### Minimum direct gap and mean nearest-neighbour distance of crystals of space group Amm2

The table below lists the minimum direct gap and mean nearest-neighbour distance of 15 crystals of space group Amm2, calculated with r2SCAN in GPAW 26.7.0. The column for the mean atomic mass is taken from the formula rather than from the calculations.

| crystal | minimum direct gap (eV) | mean nearest-neighbour distance (Å) | mean atomic mass (u) |
|---|---|---|---|
| Ga2In6Te7S | 0.168 | 2.829 | 110 |
| SnPbSeS | 1.088 | 2.690 | 109 |
| ZnCd3Te2Se2 | 0.917 | 2.624 | 102 |
| AlGaIn2Sb4 | 0.293 | 2.711 | 102 |
| MgZn3Te4 | 1.819 | 2.660 | 91 |
| Ga4SbAs3 | 0.185 | 2.482 | 78 |
| Ga3InAs4 | 0.417 | 2.480 | 78 |
| AlGa3SbAs3 | 0.736 | 2.482 | 73 |
| SiGe7 | 0.494 | 2.433 | 67 |
| Ga3AlAs4 | 1.185 | 2.458 | 67 |
| Hf3TiO8 | 3.301 | 2.001 | 59 |
| KYHf2O6 | 4.987 | 2.136 | 58 |
| Si6GeSn | 0.632 | 2.397 | 45 |
| Si5Ge3 | 0.820 | 2.382 | 45 |
| VIn2PO8 | 3.740 | 1.702 | 37 |

Crystals with a higher mean atomic mass mostly have a larger mean nearest-neighbour distance as well. Hf3TiO8 does not fit this tendency. Its mean atomic mass is higher than that of Si6GeSn (59 u against 45 u), yet its mean nearest-neighbour distance is smaller (2.001 Å against 2.397 Å). Of all the crystals listed, Ga2In6Te7S comes out with the largest mean nearest-neighbour distance (2.829 Å), while VIn2PO8 has the smallest (1.702 Å).